**Table of elastic constant C44 and Poisson's ratio for crystals of three elements**

The table below lists the elastic constant C44 and Poisson's ratio of 9 crystals of three elements, calculated with PBE in the unnamed code.

| crystal | C44 (GPa) | Poisson's ratio |
|---|---|---|
| TaNbN2 (P-6m2) | 200 | 0.2406 |
| MgBe3O4 (I-42m) | 141 | 0.2651 |
| Al2MoO6 (P4_2/mnm) | 127 | 0.2531 |
| ZrHf5N6 (P-62m) | 119 | 0.2445 |
| AlGa2As3 (I-4m2) | 51 | 0.2360 |
| ScInN2 (P3m1) | 47 | 0.3349 |
| Eu3CdO4 (Pm-3m) | 45 | 0.2806 |
| Hf3Si3N8 (P-6) | 33 | 0.3737 |
| Sr6GaN5 (P6_3/mcm) | 16 | 0.3005 |

Across the table, the Poisson's ratio is usually lower where the elastic constant C44 is higher. The tendency does not hold for MgBe3O4 and AlGa2As3: MgBe3O4 has the higher elastic constant C44 of the two, 141 GPa against 51 GPa, but its Poisson's ratio, 0.2651, is higher than that of AlGa2As3, 0.2360.